Below are densities of states at the Fermi level of 7 crystals that contain indium. We calculated them with CP2K at the PBE level. We did not relax the structures again here. They had already been relaxed with PBEsol. Mean atomic masses were not calculated. They were taken from the formulas. Some of these crystals exist only on paper. Calculations of this kind do not tell us which ones can be made.

| crystal | mean atomic mass (u) | DOS at the Fermi level (states/eV per atom) |
|---|---|---|
| Ti4In2BO (P-3m1) | 56 | 0.6 |
| Ti4In2CO (P-3m1) | 56 | 0.5 |
| Ti4In2NO (P-3m1) | 56 | 0.7 |
| Ti4In2SiO (P-3m1) | 58 | 0.8 |
| NbMnInCo (F-43m) | 80 | 0.2 |
| In2TeS (R-3m) | 97 | 0.5 |
| Ta2InMo (Heusler) | 143 | 1.5 |

Ta2InMo has the highest density of states at the Fermi level here (1.5 states/eV per atom). NbMnInCo has the lowest (0.2 states/eV per atom). The table shows no clear link between density of states at the Fermi level and mean atomic mass.